### Density, formation energy and Young's modulus of crystals that contain germanium

The table lists the density, formation energy and Young's modulus of 8 crystals that contain germanium, calculated with SevenNet-l3i5 in SevenNet.

| crystal | density (g/cm³) | formation energy (eV/atom) | Young's modulus (GPa) |
|---|---|---|---|
| Ca2AgGe (P4/mmm) | 4.3 | -0.471 | 46.0 |
| Mg3ZnGe4O12 (C2) | 4.5 | -1.995 | 150.9 |
| Ge9Pb (Imm2) | 5.6 | 0.063 | 56.0 |
| ZnGeN2 (R3m) | 5.8 | -0.058 | 189.3 |
| Hf3SiGe2N8 (C2/m) | 8.4 | -0.820 | 187.5 |
| NiRuGe2 (P2_1) | 9.1 | -0.290 | 104.3 |
| PdPtSiGe (Pmn2_1) | 10.4 | -0.574 | 81.6 |
| Ir2SiGe (P2_1) | 13.6 | -0.432 | 83.9 |

ZnGeN2 has the highest Young's modulus of all entries, 189.3 GPa, while Ca2AgGe has the lowest Young's modulus, 46.0 GPa. No clear relation between the Young's modulus and the formation energy is apparent in this table.